**Crystals of space group Cmmm and their calculated band gaps**

For 10 crystals of space group Cmmm, the table gives the band gaps as obtained from PW91 calculations carried out with SIESTA 5.4.2. The crystal structures used here had been relaxed beforehand with r2SCAN. Unlike the other columns, the mean atomic mass needs no calculation. It is fixed by the formula alone.

```
crystal  band gap (eV)  mean atomic mass (u)
ZrSi3O8            1.7                 25.29
ZrHfO4             3.5                 55.62
ZrHfSe4            0.0                 97.60
ZrGe3O8            0.0                 36.43
ZrTi3O8            1.3                 30.23
ZrMoS4             0.0                 52.57
ZrHf3O8            3.4                 62.89
ZrNb3O8            0.0                 41.49
ZrHfS4             0.2                 66.33
SiGe3O8            2.1                 31.16
```

Only one element differs between the members of the series ZrHfO4 3.5 eV, ZrHfS4 0.2 eV, ZrHfSe4 0.0 eV, moving down a group, and the band gap decreases throughout. If the crystals are sorted by band gap, their mean atomic mass shows no clear pattern. If we separate the 7 crystals that contain oxygen from the others, their mean band gap is 1.7 eV against 0.1 eV.